Calculated maximum shift of a host atom and outward shift of the neighbours of point defects in crystals that contain silicon

This table contains 10 point defects in crystals that contain silicon. Their maximum shift of a host atom and outward shift of the neighbours were not taken from experiment but calculated with GFN1-xTB in tblite.

```
crystal     crystal structure                                                                                       defect  max. shift of a host atom (Å)  mean outward shift of neighbours (Å)
Si7SnC8                    Cm                                                    C vacancy (site 8 of 8), cell of 31 atoms                          0.624                                -0.083
Si3Ge4Sn3                  Cm                                            Ge-on-Sn antisite (site 2 of 3), cell of 30 atoms                          0.181                                -0.160
Si3Ge4Sn                P-43m                                                          Sn-on-Si antisite, cell of 32 atoms                          0.179                                 0.179
Si5Ge2SnC4                 Cm                                                   Si vacancy (site 1 of 5), cell of 23 atoms                          0.868                                 0.804
Si2Ge3Sn                   Cm                                            Ge-on-Sn antisite (site 2 of 2), cell of 24 atoms                          0.188                                -0.135
SiGe                     Imm2  Si vacancy (next to 2 Ge and 2 Si), −1% biaxial strain in the (001) plane, cell of 31 atoms                          0.748                                 0.209
Si5Ge4Sn3                P3m1                                                   Si vacancy (site 2 of 5), cell of 35 atoms                          2.043                                -0.492
Si3Sn                     R3m                                  Sn-on-Si antisite (next to 3 Si and 1 Sn), cell of 28 atoms                          0.197                                 0.190
Si3C                    P-4m2    C-on-Si antisite (next to 2 C), +1.2% biaxial strain in the (001) plane, cell of 32 atoms                          0.336                                -0.335
Si5Sn                   P-3m1                                                   Si vacancy (site 5 of 5), cell of 35 atoms                          1.921                                -0.564
```

No clear relation between the maximum shift of a host atom and the outward shift of the neighbours is seen in this table. Among the listed crystals, the maximum shift of a host atom of the Si vacancy in Si5Ge4Sn3 is largest and that of the Sn-on-Si antisite in Si3Ge4Sn is smallest, with 2.043 Å and 0.179 Å respectively.